The densities of crystals that contain tellurium

Listed below are 12 crystals that contain tellurium together with their densities, as calculated in VASP at the PBE level. We include the mean atomic mass for comparison, but it is derived from the formula rather than from the calculations.

| crystal | density (g/cm³) | mean atomic mass (u) |
|---|---|---|
| Hf5Te (P6/mmm) | 11.2 | 170.01 |
| Bi3Te2S (P31m) | 8.4 | 152.37 |
| WTe4 (Pm-3m) | 7.7 | 138.85 |
| SnTe2 (Cmmm) | 5.6 | 124.64 |
| NbMo3Te2 (P6/mmm) | 9.0 | 105.99 |
| Zn3CdTe4 (P3m1) | 5.4 | 102.37 |
| ScTiTe3 (cubic perovskite) | 5.2 | 95.12 |
| MgZnBeCdTe4 (P1) | 4.9 | 90.19 |
| MgZnTe2 (P-4m2) | 4.5 | 86.22 |
| Mg2TeBr2 (P4/mmm) | 4.0 | 67.20 |
| Mg3Te (Cu3Au type) | 3.4 | 50.13 |
| Al4Te (P4/mmm) | 3.6 | 47.11 |

- As a general trend, a crystal with a higher mean atomic mass tends to have a higher density too.
- Compare WTe4 with NbMo3Te2. The mean atomic mass is 138.85 u for WTe4 and 105.99 u for NbMo3Te2, so WTe4 has the higher mean atomic mass, but its density is lower: 7.7 g/cm³ against 9.0 g/cm³.
- It may seem odd that WTe4, with the heavier atoms, is less dense than NbMo3Te2. The explanation is simply that its atoms take up more room (29.92 Å³ against 19.59 Å³), and density is mean atomic mass over volume per atom.
- The density ranges from 3.4 g/cm³ for Mg3Te up to 11.2 g/cm³ for Hf5Te.
- Averaged over the 4 crystals that contain magnesium, the density is 4.2 g/cm³. For the remaining crystals it is 7.0 g/cm³.